Listed are 10 crystals of space group Pm together with their Poisson's ratio, transverse speed of sound and density. The numbers come from calculations with PBEsol, run in the unnamed code.

```
crystal      Poisson's ratio  transverse speed of sound (km/s)  density (g/cm³)
HfGeSn2O8              0.379                              2.60              6.5
Ti2Al3Ag3              0.328                              2.67              6.4
Ni3PtSi4               0.301                              3.29              8.0
Si3Ge2SnN8             0.286                              4.11              4.6
Al4As3P                0.277                              3.42              3.4
GaInAsP                0.274                              2.68              5.0
Bi4IBr3O4              0.269                              1.57              7.8
Ta2VCN2                0.269                              3.69             11.7
AlGa5As3P2N            0.265                              3.10              4.8
LaScBr4Cl2             0.231                              1.45              4.1
```

The highest density in the table belongs to Ta2VCN2, at 11.7 g/cm³. At the other end, Al4As3P has the lowest density, at 3.4 g/cm³. If you sort the entries by density, the Poisson's ratio does not follow any clear pattern. If you separate out the 3 crystals that contain phosphorus, their mean density comes to 4.4 g/cm³. The remaining crystals have a mean of 7.0 g/cm³.